# Calculated estimated Vickers hardness, entropy at 298 K and heat capacity at 300 K for crystals of space group Cm that contain nitrogen

For 6 crystals of space group Cm that contain nitrogen, the estimated Vickers hardness, entropy at 298 K and heat capacity at 300 K given here come from r2SCAN calculations run in VASP.

| crystal | estimated Vickers hardness (GPa) | entropy at 298 K (J/(K·mol of atoms)) | isobaric heat capacity at 300 K (J/(K·mol of atoms)) |
|---|---|---|---|
| GaAlN2 | 18.28 | 12.9 | 16.26 |
| GaInN2 | 11.73 | 19.5 | 18.70 |
| GaIn3N4 | 9.84 | 21.1 | 19.15 |
| Ga3AlN4 | 17.45 | 14.5 | 16.92 |
| GaAl3N4 | 19.23 | 11.4 | 15.58 |
| Ga3InN4 | 13.88 | 17.9 | 18.19 |

GaAl3N4 has the highest estimated Vickers hardness in the table (19.23 GPa), and GaIn3N4 has the lowest estimated Vickers hardness (9.84 GPa). The ranking by heat capacity at 300 K reverses the ranking by estimated Vickers hardness completely. The 3 crystals that contain aluminium have a mean estimated Vickers hardness of 18.32 GPa, the others one of 11.82 GPa.